Below: density of states near the Fermi level, maximum atomic spin moment and degree of spin polarisation near the Fermi level for 15 crystals of space group P4/mmm, as calculated with PBEsol in Quantum ESPRESSO 7.5. Not all of these crystals have necessarily been made. Some exist only on paper, and the calculations did not decide the question.

| crystal | DOS within 0.2 eV of the Fermi level (states/eV per atom) | max. spin moment of an atom (μB) | degree of spin polarisation (%) |
|---|---|---|---|
| La2MnSiO6 | 0.21 | 2.6 | 67.1 |
| Ca2TaRuO6 | 0.27 | 0.6 | 34.6 |
| ScRuBi2O6 | 0.36 | 0.7 | 30.2 |
| TiRuBi2O6 | 0.46 | 0.3 | 15.1 |
| Ca2MnCuO6 | 0.61 | 1.8 | 56.6 |
| Mn3Zn4Fe | 0.63 | 2.8 | 40.9 |
| MnFeNi4Pd2 | 0.70 | 3.4 | 39.7 |
| Mn6In2CN | 0.81 | 1.2 | 27.5 |
| Co6WMo | 0.83 | 0.2 | 3.6 |
| Nb2CoCu | 0.83 | 1.4 | 6.0 |
| Fe6PdPt | 1.03 | 2.7 | 63.2 |
| FeNi6Pd | 1.13 | 2.8 | 68.3 |
| CoNiW2 | 1.23 | 0.3 | 0.0 |
| CoNi6Pt | 1.41 | 1.9 | 72.7 |
| CoNi3 | 1.53 | 1.8 | 79.8 |

The density of states near the Fermi level ranged from 0.21 states/eV per atom for La2MnSiO6 up to 1.53 states/eV per atom for CoNi3. No clear relation between the degree of spin polarisation near the Fermi level and the density of states near the Fermi level was seen in this table. The mean density of states near the Fermi level was 0.38 states/eV per atom among the 5 crystals that contain oxygen and 1.01 states/eV per atom among the rest. Similar degree of spin polarisation near the Fermi level did not mean similar density of states near the Fermi level here. For La2MnSiO6 and FeNi6Pd the degree of spin polarisation near the Fermi level was 67.1 % and 68.3 %, while the density of states near the Fermi level was 0.21 states/eV per atom and 1.13 states/eV per atom.